Crystals of three elements: density, formation energy and mean nearest-neighbour distance

The following table collects the density, formation energy and mean nearest-neighbour distance for 18 crystals of three elements. Every entry comes from a calculation with PBE in VASP 6.6.1.

```
crystal              density (g/cm³)  formation energy (eV/atom)  mean nearest-neighbour distance (Å)
Hf2GeO6 (C222)                  4.37                      -2.753                                1.840
Nb3WO8 (P2/m)                   6.92                      -2.365                                2.010
Mg2ZnO3 (C2/c)                  4.58                      -2.256                                2.119
CrMoO6 (P4mm)                   3.43                      -1.706                                1.717
WTeO6 (I4/m)                    6.26                      -1.444                                1.911
ZrTaC2 (Fd-3m)                 10.20                      -0.834                                2.272
Hf3Al3C5 (P6_3/mmc)             8.52                      -0.648                                2.134
Ti3PtSi4 (Pm)                   6.27                      -0.588                                2.480
Ta4V3C7 (R-3m)                 11.03                      -0.543                                2.165
Al2SbP (R3m)                    3.40                      -0.309                                2.468
NiReP (P-62m)                  12.63                      -0.281                                2.282
Si2PbN4 (I-42d)                 6.29                      -0.244                                1.813
GaIn2N3 (Cm)                    6.49                      -0.051                                2.057
Ni2PdPt (P4mm)                 13.09                      -0.018                                2.541
TiCo2Hg (Heusler)              10.90                       0.001                                2.627
Ni2WMo2 (C2/m)                 11.74                       0.085                                2.604
ScRe6Sn6 (P6/mmm)              12.64                       0.288                                2.834
NbGe2Sn (P3m1)                  5.33                       0.506                                2.577
```

Reading down the mean nearest-neighbour distance column, ScRe6Sn6 has the largest value at 2.834 Å, and CrMoO6 has the smallest at 1.717 Å. In most rows, the formation energy is higher when the mean nearest-neighbour distance is larger. This is a tendency rather than a strict rule.

Compare ZrTaC2 and Si2PbN4. ZrTaC2 has the larger mean nearest-neighbour distance, 2.272 Å against 1.813 Å. But its formation energy, -0.834 eV/atom, is lower than the -0.244 eV/atom of Si2PbN4. The mean nearest-neighbour distance alone does not settle the formation energy. For Hf2GeO6 and Si2PbN4, the mean nearest-neighbour distance is 1.840 Å and 1.813 Å, nearly equal, but the formation energy is -2.753 eV/atom and -0.244 eV/atom.